Computed volumes per atom of crystals of space group P4/nmm that contain nitrogen

For 6 crystals of space group P4/nmm that contain nitrogen, the volumes per atom were calculated with LDA in SIESTA 5.4.2. The results are given below. The mean atomic mass is computed from the formula and is not an output of the calculations.

| crystal | volume per atom (Å³) | mean atomic mass (u) |
|---|---|---|
| TiVN | 10.60 | 38 |
| TaNbN | 12.65 | 96 |
| HfNbN | 13.51 | 95 |
| ZrInN2 | 12.11 | 59 |
| NbRuN | 12.26 | 69 |
| LiZnN | 9.82 | 29 |

Of the crystals in the table, HfNbN has the largest volume per atom, at 13.51 Å³, and LiZnN has the smallest volume per atom, at 9.82 Å³. In general, a larger volume per atom goes with a higher mean atomic mass in this table. HfNbN is an exception to this: its volume per atom is larger than that of TaNbN (13.51 Å³ against 12.65 Å³), yet its mean atomic mass is lower (95 u against 96 u).